Crystals that contain molybdenum: mean nearest-neighbour distance and Debye temperature

This section collects mean nearest-neighbour distance and Debye temperature for 9 crystals that contain molybdenum. The values are results of PBE calculations carried out with the unnamed code.

```
crystal            mean nearest-neighbour distance (Å)  elastic Debye temperature (K)
Hf2TiMo (Heusler)                               2.9196                          230.7
TaMo (CsCl type)                                2.7971                          312.9
TiAl6Mo (C2/m)                                  2.6949                          639.5
MoN (NiAs type)                                 2.1784                          559.9
WMoN2 (P6_3/mmc)                                2.1773                          615.8
W2MoN3 (Cm)                                     2.1662                          524.1
W3MoO12 (Im-3m)                                 1.9109                          611.9
WMo2O9 (Cmmm)                                   1.9107                          630.1
MoO3 (ReO3 type)                                1.9086                          704.1
```

The mean nearest-neighbour distance ranges from 1.9086 Å for MoO3 to 2.9196 Å for Hf2TiMo. The mean nearest-neighbour distance and the Debye temperature tend to move in opposite directions: a larger mean nearest-neighbour distance usually comes with a lower Debye temperature. Against this trend, TiAl6Mo has a larger mean nearest-neighbour distance than W2MoN3 (2.6949 Å versus 2.1662 Å), and still the Debye temperature of TiAl6Mo is higher: 639.5 K against 524.1 K.